Crystals that contain aluminium: transverse speed of sound and Young's modulus

This table lists transverse speed of sound and Young's modulus for 12 crystals that contain aluminium. All values were calculated with PET-MAD-S 1.6 in UPET.

| crystal | structure | transverse speed of sound (km/s) | Young's modulus (GPa) |
|---|---|---|---|
| YAlGa2N4 | R3m | 4.2 | 284.76 |
| Al4RhRu3 | Im-3m | 3.8 | 288.69 |
| Al2Ga3InAs2N4 | P1 | 3.6 | 181.31 |
| AlS | Pnnm | 3.2 | 55.67 |
| AlInS3 | R32 | 3.2 | 105.19 |
| AlGaInAsP2 | Pmm2 | 3.0 | 98.42 |
| Al2SbAs | Pmn2_1 | 2.9 | 84.18 |
| La3AlC | Pm-3m | 2.8 | 104.23 |
| Al3Ga2InSb4P2 | C2 | 2.6 | 80.40 |
| Al5In2Sb6As | Cm | 2.4 | 66.66 |
| AlIn5SbAs3N2 | P1 | 2.3 | 81.24 |
| NaAlGa3 | P6/mmm | 1.6 | 31.55 |

A higher Young's modulus tends to go with a higher transverse speed of sound. La3AlC and AlS run against this tendency. The Young's modulus of La3AlC is higher, at 104.23 GPa against 55.67 GPa. Yet its transverse speed of sound is lower, at 2.8 km/s against 3.2 km/s. Whether all of these crystals can be made is not shown by these calculations. Some have never been made.